# Table of mean nearest-neighbour distances for crystals that contain tungsten

Calculated mean nearest-neighbour distances are given here for 13 crystals that contain tungsten. The method is PBE+D3(BJ), and the program is VASP. The column of mean atomic mass needs no calculation. The formula fixes it. Whether these crystals can all be made is not shown by such calculations. Some are purely hypothetical.

\begin{tabular}{lrr}
\hline
crystal & mean atomic mass (u) & mean nearest-neighbour distance (Å) \\
\hline
WSeS (C2/m) & 98.29 & 2.4475 \\
ReWS4 (P-3m1) & 83.05 & 2.3993 \\
PtW2S6 (P3m1) & 83.90 & 2.4146 \\
HfW3Se4S4 (P-6m2) & 97.84 & 2.5050 \\
ReWMo2S8 (Pmm2) & 68.20 & 2.3940 \\
ZrWTeSe3 (P3m1) & 106.60 & 2.6478 \\
NbW3S8 (P-6m2) & 75.08 & 2.4207 \\
WMoS4 (P-6m2) & 68.01 & 2.4030 \\
ZrW3Se5S3 (P3m1) & 94.48 & 2.5092 \\
WMo3Se2S6 (Cm) & 68.50 & 2.4208 \\
NbWSeS3 (Pmm2) & 75.32 & 2.4374 \\
Ti2W2Se5S3 (P3m1) & 79.54 & 2.4764 \\
ReWSe3S (P3m1) & 106.50 & 2.4910 \\
\hline
\end{tabular}

In most pairs of crystals, the one with the larger mean nearest-neighbour distance also has the higher mean atomic mass. Compare WMo3Se2S6 with ReWS4. The mean nearest-neighbour distance of WMo3Se2S6 is larger: 2.4208 Å against 2.3993 Å. The mean atomic mass of WMo3Se2S6 is lower: 68.50 u against 83.05 u.

Compare WSeS and NbWSeS3. Their mean nearest-neighbour distance is almost equal: 2.4475 Å and 2.4374 Å. Their mean atomic mass is not: 98.29 u and 75.32 u. The mean nearest-neighbour distance ranges from 2.3940 Å for ReWMo2S8 to 2.6478 Å for ZrWTeSe3.